Calculations with PBEsol in GPAW supplied the basal-plane product of resistivity and mean free path and density of states near the Fermi level for the 8 crystals that contain molybdenum listed here.

| crystal | structure | basal-plane product of resistivity and mean free path (×10⁻¹⁶ Ω m²) | DOS within 0.2 eV of the Fermi level (states/eV per atom) |
|---|---|---|---|
| TiTaMo2 | P4mm | 5.64 | 1.0 |
| MoSiC2 | P-4m2 | 7.54 | 0.7 |
| GaMo2C | R3m | 8.66 | 0.5 |
| HfWMoC3 | P3m1 | 8.65 | 0.5 |
| TaMoCS | P3m1 | 9.18 | 0.4 |
| TaMo2 | I4/mmm | 8.28 | 0.4 |
| WMoSiC | P3m1 | 18.72 | 0.4 |
| WMoSi4 | P4/mmm | 55.10 | 0.1 |

The basal-plane product of resistivity and mean free path ranges from 5.64 ×10⁻¹⁶ Ω m² for TiTaMo2 to 55.10 ×10⁻¹⁶ Ω m² for WMoSi4. Broadly speaking, density of states near the Fermi level and basal-plane product of resistivity and mean free path move in opposite directions in this table.

One departure from the rule concerns GaMo2C and TaMo2. Although GaMo2C has the higher density of states near the Fermi level (0.5 states/eV per atom, compared with 0.4 states/eV per atom), its basal-plane product of resistivity and mean free path of 8.66 ×10⁻¹⁶ Ω m² is larger than the 8.28 ×10⁻¹⁶ Ω m² of TaMo2. Separating out the 3 crystals that contain tungsten gives an average basal-plane product of resistivity and mean free path of 27.49 ×10⁻¹⁶ Ω m² for this group and 7.86 ×10⁻¹⁶ Ω m² for all others.